For 16 point defects in crystals that contain indium, the maximum gap near the Fermi level and change in volume per atom were computed at the r2SCAN level in VASP and are listed here.

```
crystal,crystal structure,defect,max. gap near the Fermi level (eV),change in volume (%)
ScInO3,R-3,25% Sn,2.9,1.86
InTlTe2,I4/mcm,12.5% Pb,0.5,0.51
InTlSe2,I4/mcm,"Zn-doped, cell of 32 atoms",1.0,-3.02
Al5InN6,P31m,"Sn-doped, cell of 36 atoms",3.1,3.08
Al2In2Sb3As,Pm,"Te-doped, cell of 32 atoms",0.5,2.50
GaIn3P4,R3m,25% Se,0.3,6.68
GaInP2,Cm,"Fe-doped, cell of 32 atoms",0.5,-0.08
InAlN2,R3m,"Se-doped, cell of 28 atoms",1.0,5.69
InO,I4/mmm,5.56% Pb,0.6,2.14
ScIn3O6,R3,"Ti-doped, cell of 40 atoms",2.7,-0.11
YSc2In2N5,R3m,16.7% Zr,1.0,0.27
AlIn2Sb3,I-4m2,"Ga-doped, cell of 30 atoms",0.5,-0.07
AlGa2In3P6,P3m1,"Pb-doped, cell of 36 atoms",0.5,2.39
Sc3InN4,I4/mmm,"Ge-doped, cell of 32 atoms",0.6,-1.27
InCu7O4,C2/m,8.33% N,0.3,-1.89
AlIn3N4,Pm,"Si-doped, cell of 32 atoms",0.6,-0.11
```

Across the table, the change in volume per atom gave no clear indication of the maximum gap near the Fermi level. The change in volume per atom was largest for GaIn3P4 with 25% Se (6.68 %) and smallest for Zn-doped InTlSe2 (-3.02 %).